The table below lists the maximum atomic spin moment and mean nearest-neighbour distance of 7 single layers. All values were calculated with PBE in the unnamed code.

| crystal | max. spin moment of an atom (μB) | mean nearest-neighbour distance (Å) |
|---|---|---|
| V2Br3Cl3 | 1.8 | 2.44 |
| CrPt3Se8 | 2.6 | 2.52 |
| CrPtSe4 | 2.5 | 2.52 |
| Cr3PtSe8 | 2.5 | 2.50 |
| Ti2Br3Cl3 | 0.8 | 2.49 |
| NiCl2 | 1.5 | 2.40 |
| CuBr2 | 0.4 | 2.42 |

Looking down the table, one sees that the mean nearest-neighbour distance mostly follows the maximum atomic spin moment: crystals with a larger maximum atomic spin moment usually have a larger mean nearest-neighbour distance. The trend does not hold for V2Br3Cl3 and Ti2Br3Cl3. Although V2Br3Cl3 has the larger maximum atomic spin moment of the two (1.8 μB against 0.8 μB), its mean nearest-neighbour distance is smaller than that of Ti2Br3Cl3 (2.44 Å against 2.49 Å). At the two ends of the range in maximum atomic spin moment are CrPt3Se8, with 2.6 μB, and CuBr2, with 0.4 μB.